Results for crystals of space group R3m: effective hole mass and volume per atom

The table below lists 7 crystals of space group R3m with their effective hole mass and volume per atom. All values were calculated with BLYP in SIESTA 5.4.2.

| crystal | hole mass (mₑ) | volume per atom (Å³) |
|---|---|---|
| ZnPbSeS | 1.4 | 28.2 |
| Zr4SeS7 | 0.6 | 25.6 |
| Hf4SeS7 | 0.6 | 24.9 |
| ScTaPd2Pb2 | 0.9 | 23.2 |
| Al4AsP3 | 0.3 | 22.6 |
| ScTaPd2Si2 | 1.0 | 18.9 |
| Be4CdS5 | 0.7 | 16.9 |

In this table, the effective hole mass and the volume per atom show no clear relation. Looking at the volume per atom column, the values range from 16.9 Å³ for Be4CdS5 up to 28.2 Å³ for ZnPbSeS.